### The Poisson's ratio, mean nearest-neighbour distance, Young's modulus and bulk modulus of crystals of space group Pm-3m

This table covers 14 crystals of space group Pm-3m. The Poisson's ratio, mean nearest-neighbour distance, Young's modulus and bulk modulus shown for each were computed with PET-MAD-S 1.6, and the runs were done in UPET.

```json
[
  {"crystal": "NaAg3F4", "Poisson's ratio": 0.451, "mean nearest-neighbour distance (Å)": 2.443, "Young's modulus (GPa)": 20, "bulk modulus (GPa)": 67},
  {"crystal": "TlAuPd2", "Poisson's ratio": 0.442, "mean nearest-neighbour distance (Å)": 2.825, "Young's modulus (GPa)": 42, "bulk modulus (GPa)": 121},
  {"crystal": "Bi", "Poisson's ratio": 0.284, "mean nearest-neighbour distance (Å)": 3.254, "Young's modulus (GPa)": 60, "bulk modulus (GPa)": 47},
  {"crystal": "Sn", "Poisson's ratio": 0.266, "mean nearest-neighbour distance (Å)": 3.059, "Young's modulus (GPa)": 63, "bulk modulus (GPa)": 45},
  {"crystal": "As", "Poisson's ratio": 0.331, "mean nearest-neighbour distance (Å)": 2.712, "Young's modulus (GPa)": 74, "bulk modulus (GPa)": 73},
  {"crystal": "LiAlAg2", "Poisson's ratio": 0.300, "mean nearest-neighbour distance (Å)": 2.724, "Young's modulus (GPa)": 87, "bulk modulus (GPa)": 72},
  {"crystal": "La3InC", "Poisson's ratio": 0.271, "mean nearest-neighbour distance (Å)": 2.819, "Young's modulus (GPa)": 96, "bulk modulus (GPa)": 70},
  {"crystal": "Lu4Se3S", "Poisson's ratio": 0.318, "mean nearest-neighbour distance (Å)": 2.780, "Young's modulus (GPa)": 99, "bulk modulus (GPa)": 90},
  {"crystal": "La3AlC", "Poisson's ratio": 0.236, "mean nearest-neighbour distance (Å)": 2.802, "Young's modulus (GPa)": 104, "bulk modulus (GPa)": 66},
  {"crystal": "Mg8SiGe3", "Poisson's ratio": 0.173, "mean nearest-neighbour distance (Å)": 2.748, "Young's modulus (GPa)": 110, "bulk modulus (GPa)": 56},
  {"crystal": "Lu4Sb3P", "Poisson's ratio": 0.194, "mean nearest-neighbour distance (Å)": 2.956, "Young's modulus (GPa)": 133, "bulk modulus (GPa)": 72},
  {"crystal": "ZrIn3N4", "Poisson's ratio": 0.257, "mean nearest-neighbour distance (Å)": 2.327, "Young's modulus (GPa)": 271, "bulk modulus (GPa)": 185},
  {"crystal": "Zr3InN4", "Poisson's ratio": 0.267, "mean nearest-neighbour distance (Å)": 2.310, "Young's modulus (GPa)": 293, "bulk modulus (GPa)": 210},
  {"crystal": "HfTa3C4", "Poisson's ratio": 0.249, "mean nearest-neighbour distance (Å)": 2.249, "Young's modulus (GPa)": 378, "bulk modulus (GPa)": 252}
]
```

On the whole, a higher bulk modulus goes with a smaller mean nearest-neighbour distance, but not in every case. One exception is TlAuPd2, with a bulk modulus of 121 GPa and a mean nearest-neighbour distance of 2.825 Å, compared with NaAg3F4, with a bulk modulus of 67 GPa and a mean nearest-neighbour distance of 2.443 Å. Its bulk modulus is higher, but its mean nearest-neighbour distance is larger. The mean bulk modulus is 155 GPa for the 3 crystals that contain indium and 87 GPa for all others. The bulk modulus spans from 45 GPa for Sn to 252 GPa for HfTa3C4.